Distance to the site's neighbours, change in volume per atom, gap between filled and empty levels and maximum atomic spin moment of point defects in crystals that contain sulfur: calculated values

The following table holds the distance to the site's neighbours, change in volume per atom, gap between filled and empty levels and maximum atomic spin moment of 8 point defects in crystals that contain sulfur. The values come from calculations in VASP 6.6.1 with PBEsol.

| crystal | crystal structure | defect | mean distance to neighbours (Å) | change in volume (%) | gap between filled and empty levels (eV) | max. spin moment of an atom (μB) |
|---|---|---|---|---|---|---|
| CsMo3S3 | P6_3/m | Sb-doped, cell of 28 atoms | 2.822 | 2.7 | 0.101 | 0.2 |
| CaMgS2 | R-3m | Cu-doped, cell of 28 atoms | 2.574 | -1.1 | 0.000 | 0.4 |
| MgCdSeS | R3m | P-doped, cell of 28 atoms | 2.528 | 0.4 | 0.088 | 0.2 |
| Mg2SeS | P-4m2 | P-doped, cell of 32 atoms | 2.519 | -0.2 | 0.000 | 0.3 |
| Tl3AsS3 | R3m | Sn-doped, +1.6% biaxial strain in the (0001) plane, cell of 28 atoms | 2.455 | 0.5 | 0.080 | 0.2 |
| Na2Cd3S4 | P-43m | Pt-doped, cell of 36 atoms | 2.396 | -2.2 | 0.000 | 0.5 |
| Cu2ZnSnS4 | I-4 | Co-doped, cell of 32 atoms | 2.205 | -0.1 | 0.000 | 1.6 |
| CsCSN | Pnma | B-doped, cell of 32 atoms | 1.316 | -0.1 | 0.209 | 0.4 |

As a tendency, the crystals with the larger gaps between filled and empty levels also have the larger changes in volume per atom. B-doped CsCSN and Sn-doped Tl3AsS3 depart from this tendency. The gap between filled and empty levels of B-doped CsCSN is larger (0.209 eV against 0.080 eV), but its change in volume per atom is smaller (-0.1 % against 0.5 %).